Collected below are the band gaps of 10 crystals of space group P-4m2 that contain selenium, obtained from PBE0@PBE calculations carried out with GPAW 26.7.0. The crystal structures had been relaxed beforehand with PBEsol. The column for mean atomic mass stands apart from the others, being derived from the formula rather than calculated.

```
crystal     mean atomic mass (u)  band gap (eV)
Be2SeS                     32.26          4.015
Mg2SeS                     39.91          4.492
Zn6SeS5                    52.63          3.849
LiGaSe2                    58.65          2.927
Zn6Te3SeS2                 76.51          2.593
Cd2SeS                     83.96          2.356
Zn6Te4SeS                  84.48          2.713
Zn6Te5Se                   92.44          2.781
ZrHfSe4                    97.60          1.822
ZnCd2HgSe4                100.83          1.748
```

- At the upper end of the band gap values stands Mg2SeS with 4.492 eV. The lower end is held by ZnCd2HgSe4, with 1.748 eV.
- Broadly speaking, mean atomic mass and band gap move in opposite directions: the crystals whose mean atomic mass is higher mostly show a smaller band gap.
- A comparison of Zn6Te5Se with Zn6Te3SeS2 runs the other way. With 92.44 u against 76.51 u, the mean atomic mass of Zn6Te5Se is higher, while its band gap, 2.781 eV against 2.593 eV, is larger.
- Averaged over the 6 crystals that contain sulfur, the band gap is 3.336 eV, whereas the others average 2.320 eV.